Table of maximum atomic spin moment and maximum gap near the Fermi level for point defects in crystals that contain tungsten

Calculations with HSE06 in VASP 6.6.1 give the maximum atomic spin moment and maximum gap near the Fermi level of the 9 point defects in crystals that contain tungsten shown in the table. Before the calculations, each structure was relaxed using r2SCAN.

| crystal | crystal structure | defect | max. spin moment of an atom (μB) | max. gap near the Fermi level (eV) |
|---|---|---|---|---|
| WO3 | P4/ncc | 12.5% Rh | 1.2 | 0.5 |
| WSeS | – | 14.3% Bi, sheet | 0.2 | 1.5 |
| MgWO4 | P2/c | Ag-doped, cell of 24 atoms | 0.6 | 2.0 |
| Sc3Al3WO12 | R3 | O interstitial, cell of 39 atoms | 0.8 | 2.0 |
| HfWO5 | Cc | Ta-doped, cell of 28 atoms | 0.7 | 2.0 |
| Mn3WO6 | R-3 | Ta-doped, cell of 40 atoms | 4.5 | 2.1 |
| NiWO4 | P2/c | Ni vacancy, cell of 23 atoms | 1.6 | 2.3 |
| WSnO5 | Pm | Ta-doped, cell of 28 atoms | 0.2 | 2.4 |
| CaWO4 | I4_1/a | V-doped, cell of 24 atoms | 0.2 | 3.9 |

The maximum gap near the Fermi level is largest for V-doped CaWO4 and smallest for WO3 with 12.5% Rh, at 3.9 eV and 0.5 eV respectively. No clear trend connects the maximum gap near the Fermi level with the maximum atomic spin moment for these crystals.